Table of density and volume per atom for crystals that contain phosphorus

Here we collect 15 crystals that contain phosphorus and list their density and volume per atom. All values were calculated with PBE, using CP2K 2026.2. A known tendency of PBE is slightly too large volumes, and with them slightly too low densities.

<table>
<tr><th>crystal</th><th>density (g/cm³)</th><th>volume per atom (Å³)</th></tr>
<tr><td>Rb6SbPTe8 (Amm2)</td><td>3.91</td><td>44.80</td></tr>
<tr><td>Al3In3Sb3As2P (Cm)</td><td>4.61</td><td>29.17</td></tr>
<tr><td>Ga2In4As5P (C2)</td><td>5.08</td><td>27.33</td></tr>
<tr><td>Al3In2Sb2P3 (Cm)</td><td>4.03</td><td>26.66</td></tr>
<tr><td>Ga2InSbP2 (Imm2)</td><td>4.73</td><td>25.64</td></tr>
<tr><td>CsRbTi4P2C2 (I4mm)</td><td>3.36</td><td>24.48</td></tr>
<tr><td>Na3PSe2S2 (Fmm2)</td><td>2.79</td><td>23.99</td></tr>
<tr><td>Ga5InAs3P3 (P31m)</td><td>4.63</td><td>23.33</td></tr>
<tr><td>Al3As2P (Cm)</td><td>3.19</td><td>22.71</td></tr>
<tr><td>Al3As2P (P3m1)</td><td>3.20</td><td>22.66</td></tr>
<tr><td>Ga4As2PN (R3m)</td><td>4.89</td><td>20.12</td></tr>
<tr><td>AlGa5P5N (Cm)</td><td>3.94</td><td>19.10</td></tr>
<tr><td>TaNb3As4P4 (Cm)</td><td>7.04</td><td>17.36</td></tr>
<tr><td>LaFePO (P4/nmm)</td><td>6.05</td><td>16.58</td></tr>
<tr><td>B7As2P3N2 (Imm2)</td><td>3.88</td><td>10.59</td></tr>
</table>

Of all the crystals listed, TaNb3As4P4 has the highest density (7.04 g/cm³) and Na3PSe2S2 the lowest (2.79 g/cm³). For this set of crystals, volume per atom and density appear to be unrelated. The density follows directly from two numbers: the mean atomic mass and the volume per atom. Their ratio, with mass in u and volume in Å³, times 1.6605 gives g/cm³.